Volume per atom and basal-plane product of resistivity and mean free path for crystals of space group P4/mmm

For 15 crystals of space group P4/mmm, SIESTA calculations at the PBE level give the volume per atom and basal-plane product of resistivity and mean free path shown below.

| crystal | volume per atom (Å³) | basal-plane product of resistivity and mean free path (×10⁻¹⁶ Ω m²) |
|---|---|---|
| CaLa | 39.28 | 12.287 |
| InSn | 28.37 | 7.083 |
| AlIn | 22.22 | 6.444 |
| AgAu | 17.99 | 8.680 |
| AgPt | 16.64 | 7.029 |
| NbIr | 16.09 | 5.781 |
| PdPt | 15.38 | 4.208 |
| PdRh | 14.62 | 4.476 |
| ZnPt | 14.59 | 13.192 |
| RhIr | 14.26 | 3.628 |
| CuIr | 13.45 | 3.999 |
| NiTc | 12.64 | 4.571 |
| CoTc | 12.38 | 4.407 |
| CaCuO2 | 12.19 | 12.708 |
| ZnNi | 12.08 | 13.707 |

- In this table, basal-plane product of resistivity and mean free path and volume per atom show no clear relation.
- The largest basal-plane product of resistivity and mean free path belongs to ZnNi (13.707 ×10⁻¹⁶ Ω m²), the smallest to RhIr (3.628 ×10⁻¹⁶ Ω m²).
- Mean basal-plane product of resistivity and mean free path: 4.469 ×10⁻¹⁶ Ω m² for the 3 crystals that contain iridium, 8.233 ×10⁻¹⁶ Ω m² for the rest.